# Calculated band gap, effective electron mass and effective hole mass of crystals of three elements

Please find below the band gap, effective electron mass and effective hole mass of 12 crystals of three elements, which I calculated with PBEsol+D3 in SIESTA 5.4.2. All structures had first been relaxed with r2SCAN, and the calculations were made on those. I should add that the mean atomic mass comes from the formula, not from the calculations.

```
crystal    structure  mean atomic mass (u)  band gap (eV)  electron mass (mₑ)  hole mass (mₑ)
Cd5Te4Se       I-4m2                115.14          0.569               0.051             0.1
Zn5HgTe6          Cm                107.76          0.919               0.066             0.2
Sr3Si2As4       C2/c                 68.75          0.967               0.390             0.4
SrPbO3        P6_3mc                 68.56          1.308               0.388             2.3
Ga2AsP        Pmn2_1                 61.34          1.076               0.072             0.2
Zn2SeS          P3m1                 60.45          1.686               0.140             0.3
Al2In3P5       I-4m2                 55.33          1.242               0.174             0.2
ZnSnO2          Pmmn                 54.02          0.570               0.158             0.7
Sr3Si2P4        C2/c                 49.21          0.895               0.386             1.6
AlInO3           R3c                 37.96          2.388               0.284             2.6
MgZn3O4           Pm                 35.56          1.252               0.200             0.6
SnSiO4            P2                 35.13          2.119               0.464             4.5
```

There is a general tendency for the effective electron mass to be larger where the effective hole mass is larger. For AlInO3 and Sr3Si2As4 the tendency is reversed. The effective hole mass is 2.6 mₑ for AlInO3 and 0.4 mₑ for Sr3Si2As4, while the effective electron mass is 0.284 mₑ and 0.390 mₑ, so that the effective electron mass of AlInO3 is smaller despite its larger effective hole mass. The 3 crystals that contain silicon have a mean effective electron mass of 0.413 mₑ, the others one of 0.170 mₑ.